We calculated the bulk modulus, volume per atom, shear modulus and formation energy of 9 crystals of three elements with PET-OMat-S in UPET. The results are collected in the table.

```
crystal            bulk modulus (GPa)  volume per atom (Å³)  shear modulus (GPa)  formation energy (eV/atom)
Fe4CoNi5 (P4/mmm)              173.91                  11.1                   86                     −0.0482
AgAuSn2 (P-6m2)                 61.51                  24.0                   13                     −0.0997
MnCdTe2 (Pmn2_1)                36.87                  34.1                   12                     −0.2864
Sc5In2N7 (I-4m2)               130.93                  15.1                   46                     −1.1757
TaNbRe2 (C2/m)                 266.35                  16.5                  111                     −0.1719
NaInS2 (R-3m)                   46.60                  21.6                   27                     −0.8790
In3AsP2 (Cc)                    54.07                  27.5                   30                     −0.2291
Al2CoRu (P2_1)                 171.51                  13.2                   68                     −0.4250
AlGaSe3 (Cc)                    22.36                  26.2                   13                     −0.7091
```

Crystals with a higher shear modulus mostly have a higher bulk modulus as well. NaInS2 does not follow this tendency: its shear modulus is higher than that of AgAuSn2 (27 GPa compared with 13 GPa), yet its bulk modulus is lower (46.60 GPa compared with 61.51 GPa). TaNbRe2 shows the highest bulk modulus in the table, 266.35 GPa, while AlGaSe3 shows the lowest, 22.36 GPa.